### Calculated elastic constant C11, basal-plane thermal expansion coefficient at 300 K and maximum zone-centre phonon frequency without LO shift of crystals of three elements

The elastic constant C11, basal-plane thermal expansion coefficient at 300 K and maximum zone-centre phonon frequency without LO shift of 6 crystals of three elements were calculated with PBEsol by means of Quantum ESPRESSO. The values are reported in the table below.

```
crystal,structure,C11 (GPa),basal-plane thermal expansion coefficient at 300 K (×10⁻⁶/K),"max. phonon at Γ, no LO shift (cm⁻¹)"
ZnGeN2,R3m,285.6,5,770
ScAgO2,P6_3/mmc,212.2,10,672
KNbO3,R3m,241.3,4,567
NaYO2,R-3m,232.2,10,475
K2NiCl4,P4/mmm,31.5,35,370
RbScSe2,R-3m,79.7,15,271
```

- Among the crystals listed, ZnGeN2 has the highest maximum zone-centre phonon frequency without LO shift, at 770 cm⁻¹, whereas the lowest maximum zone-centre phonon frequency without LO shift, 271 cm⁻¹, belongs to RbScSe2.
- In general, a higher elastic constant C11 is accompanied by a higher maximum zone-centre phonon frequency without LO shift, although the relation is not strict.
- An exception is provided by KNbO3 and ScAgO2. The elastic constant C11 is higher for KNbO3, at 241.3 GPa compared with 212.2 GPa, yet the maximum zone-centre phonon frequency without LO shift of KNbO3 is lower, at 567 cm⁻¹ compared with 672 cm⁻¹.